Computed volume per atom, elastic constant C12, elastic constant C11 and density of crystals that contain sulfur

The values in the table were obtained from r2SCAN calculations in the unnamed plane-wave code and cover the volume per atom, elastic constant C12, elastic constant C11 and density of 9 crystals that contain sulfur.

| crystal | structure | volume per atom (Å³) | C12 (GPa) | C11 (GPa) | density (g/cm³) |
|---|---|---|---|---|---|
| ZrS2 | fluorite | 20.41 | 47.9 | 238 | 4.2 |
| La4Se3S | Pm-3m | 27.76 | 20.5 | 186 | 6.2 |
| CaCu2S2 | I4/mmm | 16.68 | 31.2 | 160 | 4.6 |
| CuInS2 | P-4m2 | 21.22 | 38.4 | 124 | 4.7 |
| Mg2Cd3S5 | I-4m2 | 24.26 | 36.3 | 92 | 3.7 |
| MgCd2Se2S | I-4m2 | 26.79 | 32.2 | 82 | 4.5 |
| Cd5HgSe3S3 | P3m1 | 27.18 | 44.3 | 82 | 5.6 |
| FeCu3S4 | P-43m | 18.90 | 24.8 | 81 | 4.1 |
| Hg3TeSeS | P3m1 | 30.23 | 41.2 | 66 | 7.7 |

Of the crystals in the table, Hg3TeSeS had the largest volume per atom, at 30.23 Å³, and CaCu2S2 the smallest volume per atom, at 16.68 Å³. On the whole, the volume per atom was larger where the density was higher, although the tendency was not strict.

CaCu2S2 did not follow this tendency. Its density was higher than that of Mg2Cd3S5 (4.6 g/cm³ against 3.7 g/cm³), yet its volume per atom was smaller, at 16.68 Å³ against 24.26 Å³. Density is the mean atomic mass divided by the volume per atom. In the units used here, u and Å³, this ratio times 1.6605 gave the density in g/cm³. We compared the 4 crystals that contain selenium with the rest: their mean volume per atom was 27.99 Å³, compared with 20.29 Å³ for the others.

Whether all of these crystals can be made was not settled by these calculations. Some of them exist only on paper.